**Calculated densities of states near the Fermi level for crystals that contain aluminium**

For 9 crystals that contain aluminium, the table reports the densities of states near the Fermi level. These are calculated values: FLEUR MaX-R8.1 was used with PW91 throughout. All crystal structures in this set come from an earlier relaxation with PBE. Please keep in mind that the mean atomic mass follows from the formula alone and did not come out of the calculations.

| crystal | mean atomic mass (u) | DOS within 0.2 eV of the Fermi level (states/eV per atom) |
|---|---|---|
| Al4Cu (I4/mmm) | 34 | 0.34 |
| Al2Cd (I4/mmm) | 55 | 0.38 |
| Al4Ni3Pt (P4/mmm) | 60 | 0.39 |
| Al2CoNi (P4/mmm) | 43 | 0.48 |
| La2AlAg5 (R-3m) | 106 | 0.56 |
| Y2AlAg5 (R-3m) | 93 | 0.58 |
| TiAl4 (R-3m) | 31 | 0.58 |
| Sc2AlAg5 (R-3m) | 82 | 0.61 |
| Al3Ni2 (R-3m) | 40 | 0.63 |

Comparing the density of states near the Fermi level with the mean atomic mass across the table, no clear pattern appears.